**Data memo: densities of crystals with the spinel structure**

Calculations with PBE in VASP gave the densities shown below for 9 crystals with the spinel structure. The column for mean atomic mass follows directly from each formula and involves no calculation of the crystal.

```
crystal  density (g/cm³)  mean atomic mass (u)
Hf2TaN4             11.0                  84.9
FePb2O4              8.0                  76.3
Cd2SnO4              6.7                  58.2
In2CdO4              6.6                  58.0
Y2GeS4               3.5                  54.1
Ga2SnO4              5.9                  46.0
MgNb2O4              5.5                  39.2
SrTi2O4              4.4                  35.3
Si4B2F               2.5                  21.9
```

Sorting by mean atomic mass shows a tendency: a higher mean atomic mass is usually paired with a higher density. The tendency does not hold for Y2GeS4 and MgNb2O4. Although Y2GeS4 has the higher mean atomic mass, 54.1 u against 39.2 u, its density of 3.5 g/cm³ is lower than the 5.5 g/cm³ of MgNb2O4. The heavier atoms of Y2GeS4 would raise its density. Its volume per atom of 26.0 Å³, against 11.8 Å³ for MgNb2O4, lowers it by more. Density being mean atomic mass divided by volume per atom, Y2GeS4 ends up the less dense crystal. The density is highest for Hf2TaN4, at 11.0 g/cm³, and lowest for Si4B2F, at 2.5 g/cm³.